For 9 crystals with the wurtzite structure, the longitudinal speed of sound, Poisson's ratio, lattice parameter a and transverse speed of sound given below were calculated with rev-vdW-DF2 using VASP 6.6.1.

| crystal | longitudinal speed of sound (km/s) | Poisson's ratio | a (Å) | transverse speed of sound (km/s) |
|---|---|---|---|---|
| SiC | 12.1 | 0.17 | 3.086 | 7.6 |
| BP | 11.3 | 0.13 | 3.192 | 7.4 |
| AlN | 10.6 | 0.24 | 3.120 | 6.2 |
| InN | 5.4 | 0.32 | 3.562 | 2.8 |
| ZnO | 5.9 | 0.37 | 3.261 | 2.7 |
| AlSb | 4.6 | 0.27 | 4.372 | 2.6 |
| CdO | 4.3 | 0.42 | 3.659 | 1.6 |
| CdSe | 3.5 | 0.37 | 4.349 | 1.6 |
| CdTe | 3.1 | 0.35 | 4.633 | 1.5 |

Of all entries, CdTe has the largest lattice parameter a (4.633 Å) and SiC has the smallest (3.086 Å). The longitudinal speed of sound and the lattice parameter a tend to move in opposite directions: a higher longitudinal speed of sound usually means a smaller lattice parameter a.

The tendency does not hold for BP and AlN. Although BP has the higher longitudinal speed of sound, 11.3 km/s compared with 10.6 km/s, its lattice parameter a of 3.192 Å is larger than the 3.120 Å of AlN. Of the crystals listed, 3 contain cadmium. Their mean lattice parameter a is 4.214 Å, compared with 3.432 Å for the others.